**Results for crystals of space group Fm-3m: density, Poisson's ratio, maximum atomic spin moment and mean nearest-neighbour distance**

Listed below are the density, Poisson's ratio, maximum atomic spin moment and mean nearest-neighbour distance of 6 crystals of space group Fm-3m. The numbers come from calculations with PBEsol as the method and VASP as the code.

```
crystal   density (g/cm³)  Poisson's ratio  max. spin moment of an atom (μB)  mean nearest-neighbour distance (Å)
FeW3                17.26             0.32                               1.8                                 2.67
Cs2MnCl6             3.43             0.27                               2.8                                 2.56
GaFe3                8.67             0.34                               2.4                                 2.45
Fe3Ni                8.46             0.32                               2.6                                 2.43
Ba2MnWO6             7.41             0.29                               4.4                                 2.15
Na2MnF6              3.19             0.31                               2.7                                 2.01
```

The highest Poisson's ratio in this set belongs to GaFe3 (0.34) and the lowest to Cs2MnCl6 (0.27). The Poisson's ratio and the maximum atomic spin moment move mostly in opposite directions: a higher Poisson's ratio usually goes with a smaller maximum atomic spin moment. GaFe3 and FeW3 go against this tendency: GaFe3 has the higher Poisson's ratio (0.34 against 0.32), yet its maximum atomic spin moment is larger, 2.4 μB against 1.8 μB. Averaged over the 3 crystals that contain manganese, the Poisson's ratio is 0.29, and over the remaining ones it is 0.33.